## Minimum optical phonon frequency, lattice parameter a and density for a set of crystals of space group Pnnm

Below you will find 9 crystals of space group Pnnm, together with their minimum optical phonon frequency, lattice parameter a and density. These numbers were calculated using SIESTA and WC.

| crystal | min. optical phonon at Γ (cm⁻¹) | a (Å) | density (g/cm³) |
|---|---|---|---|
| FeSe2 | 147 | 4.830 | 7.233 |
| RuAs2 | 127 | 5.483 | 8.186 |
| CoCuSn2 | 68 | 4.995 | 8.625 |
| NiCuSn2 | 52 | 5.010 | 8.546 |
| CuPdSn2 | 45 | 5.265 | 8.742 |
| InS | 38 | 4.251 | 5.308 |
| InSe | 34 | 4.417 | 6.246 |
| InTe | 23 | 4.404 | 6.828 |
| CuAgSn2 | 18 | 5.253 | 8.201 |

Broadly speaking, where the lattice parameter a is larger, the density is higher as well. Not every pair follows this. The density of RuAs2 (8.186 g/cm³) is lower than that of CoCuSn2 (8.625 g/cm³), even though RuAs2 has a larger lattice parameter a, 5.483 Å against 4.995 Å. The lattice parameter a ranges from 4.251 Å for InS up to 5.483 Å for RuAs2. Look at InS 4.251 Å, InSe 4.417 Å, InTe 4.404 Å. One element moves down its group each time, yet the lattice parameter a does not change in a single direction.